# Computed band gaps of crystals that contain phosphorus

Using GPAW with LDA, we computed the band gaps of 8 crystals that contain phosphorus. The results are listed in the table. The crystal structures used here had been relaxed beforehand with PBE. No calculation was needed for the mean atomic mass, as it was obtained from the formula of each crystal.

| crystal | structure | band gap (eV) | mean atomic mass (u) |
|---|---|---|---|
| Ca6SbPCl6 | P4/mmm | 1.63 | 43.3 |
| LiP5 | Pna2_1 | 1.15 | 27.0 |
| Ca2PF | R-3m | 0.91 | 32.5 |
| AlInAsP | Pm | 0.69 | 61.9 |
| In2AsP | R3m | 0.00 | 83.9 |
| Ga5InSb3AsP2 | Cm | 0.00 | 80.5 |
| CrCo2ReP2 | Pmn2_1 | 0.00 | 69.7 |
| LaNi2P2 | I4/mmm | 0.00 | 63.6 |

When the crystals were compared, those with a larger band gap mostly had a lower mean atomic mass. The trend was broken by Ca6SbPCl6 and LiP5: although the band gap of Ca6SbPCl6 (1.63 eV) was larger than that of LiP5 (1.15 eV), its mean atomic mass (43.3 u) was higher than that of LiP5 (27.0 u).